We calculated elastic constant C13, mean nearest-neighbour distance and elastic constant C12 for 9 crystals of space group P3m1 that contain nitrogen with PET-OMat-S in UPET, and the results are collected in the table below.

```
crystal	C13 (GPa)	mean nearest-neighbour distance (Å)	C12 (GPa)
AlMoN2	115	1.916	194.16
CrRuN2	180	1.896	182.99
RuW3N4	222	2.011	182.92
Ta3NbC2N2	202	2.054	177.60
TiMoCN	154	2.155	147.44
TiTa2WC2N2	227	2.204	131.65
TaCr3CN3	198	2.065	99.96
AlGaIn4N6	79	2.052	89.67
AlSbAsN	39	2.160	73.40
```

In most cases a higher elastic constant C12 goes along with a smaller mean nearest-neighbour distance. Compare TiMoCN with AlGaIn4N6: TiMoCN has the higher elastic constant C12, 147.44 GPa against 89.67 GPa, and still its mean nearest-neighbour distance is larger, 2.155 Å against 2.052 Å. The largest mean nearest-neighbour distance in the table belongs to TiTa2WC2N2, at 2.204 Å, and the smallest to CrRuN2, at 1.896 Å.